### Films that contain tin: ionisation energy and minimum direct gap

For each of 7 films that contain tin, the table shows the ionisation energy and minimum direct gap. These figures were computed with vdW-DF-cx, using SIESTA. Before these calculations, the structures had been relaxed with PBEsol.

| crystal | crystal structure | film | ionisation energy (eV) | minimum direct gap (eV) |
|---|---|---|---|---|
| RbSn3(0001) | P6_3/mmc | 5.4 Å | 3.2 | 0.6 |
| SnPb4Se5(100) | I4/mmm | 8.6 Å | 4.5 | 0.9 |
| Cs2SnBr6(111) | Fm-3m | 18.7 Å | 6.0 | 1.4 |
| SnPbSeS(11-20) | R3m | 4.2 Å | 4.6 | 1.5 |
| CdSnO3(0001) | R-3 | 10.0 Å | 6.4 | 1.7 |
| Cs2SnCl6(110) | Fm-3m | 3.7 Å | 6.9 | 3.1 |
| SnC(11-20) | wurtzite | 3.5 Å, H-capped | 5.5 | 4.2 |

Where the minimum direct gap is larger, the ionisation energy is mostly higher too. Compare SnC(11-20) with CdSnO3(0001). With 4.2 eV against 1.7 eV, SnC(11-20) has the larger minimum direct gap. Its ionisation energy, however, is lower, at 5.5 eV against 6.4 eV. At one end of the minimum direct gap column stands SnC(11-20) with 4.2 eV. At the other end stands RbSn3(0001) with 0.6 eV.